I calculated the distance to the site's neighbours and substitution energy of 15 point defects in crystals that contain germanium with r2SCAN in VASP, and the table below lists the results.

\begin{tabular}{lrrrr}
\hline
crystal & crystal structure & defect & mean distance to neighbours (Å) & substitution energy (eV) \\
\hline
Zn4GeSnO8 & F-43m & Sb-doped, cell of 28 atoms & 2.2414 & 3.0 \\
SiGeO4 & Cmmm & F-doped, cell of 24 atoms & 2.0041 & 2.8 \\
Si5Ge2 & Imm2 & C-doped, cell of 28 atoms & 2.0072 & 1.3 \\
Ni2Ge & P6\_3/mmc & Au-doped, cell of 36 atoms & 2.6814 & 1.2 \\
Si3Ge & P-6m2 & B-doped, cell of 32 atoms & 2.1080 & 0.9 \\
Si4GeSn & Cm & In-doped, cell of 36 atoms & 2.6278 & 0.9 \\
Si3Ge3SnC & Pmm2 & Bi-doped, cell of 32 atoms & 2.6536 & 0.7 \\
Ru4Si3Ge & R3 & As-doped, cell of 32 atoms & 2.7607 & 0.5 \\
SiGe2Sn3N8 & Imm2 & Ga-doped, cell of 28 atoms & 2.1121 & 0.5 \\
ZnGeAs2 & I-42d & Al-doped, cell of 32 atoms & 2.4734 & 0.4 \\
Ge & Ia-3 & As-doped, cell of 32 atoms & 2.5328 & 0.3 \\
NiRuGe2 & Pmn2\_1 & Pt-doped, cell of 32 atoms & 2.5203 & 0.0 \\
SiGe3Sn2 & P3m1 & Ga-doped, cell of 24 atoms & 2.4409 & -0.2 \\
GeSb2Te4 & R-3m & Ga-doped, cell of 28 atoms & 2.9221 & -0.5 \\
Cd2GeSn2O8 & C2/m & V-doped, cell of 26 atoms & 1.9708 & -2.8 \\
\hline
\end{tabular}

I see no clear relation between the substitution energy and the distance to the site's neighbours in this table. Sb-doped Zn4GeSnO8 has the highest substitution energy in the table, 3.0 eV, and V-doped Cd2GeSn2O8 the lowest, -2.8 eV. These are neutral defects. Any atoms added or removed are exchanged with the pure elements.